The table lists the density of states near the Fermi level and mean nearest-neighbour distance of 9 films with (001) faces that contain carbon, as calculated with PBEsol in GPAW 26.7.0.

| crystal | crystal structure | film | DOS within 0.2 eV of the Fermi level (states/eV per atom) | mean nearest-neighbour distance (Å) |
|---|---|---|---|---|
| Mo2C(001) | Pbcn | 10.4 Å | 0.7 | 2.0702 |
| WMoC(001) | P2_1/c | 12.1 Å | 0.6 | 2.0733 |
| Ta3V2C5(001) | – | 11 Å, V at the surface | 0.4 | 2.1035 |
| ZrTa2C3(001) | I4/mmm | 13.5 Å | 0.3 | 2.1919 |
| SnC(001) | Pnnm | 7.1 Å | 0.3 | 1.8115 |
| HfTa2C3(001) | Cmcm | 9.0 Å | 0.2 | 2.1592 |
| Hf2NbC3(001) | – | 14 Å, Nb at the surface | 0.2 | 2.1939 |
| HfC(001) | rock salt | 11.5 Å | 0.1 | 2.2652 |
| ZrHf2C3(001) | – | 14 Å, Zr at the surface | 0.1 | 2.2718 |

A tendency is seen for the mean nearest-neighbour distance to be smaller in crystals whose density of states near the Fermi level is higher. WMoC(001) does not follow this tendency. Compared with SnC(001), it has the higher density of states near the Fermi level (0.6 states/eV per atom against 0.3 states/eV per atom), but the larger mean nearest-neighbour distance (2.0733 Å against 1.8115 Å). Among the crystals listed, the mean nearest-neighbour distance is largest for ZrHf2C3(001) at 2.2718 Å and smallest for SnC(001) at 1.8115 Å.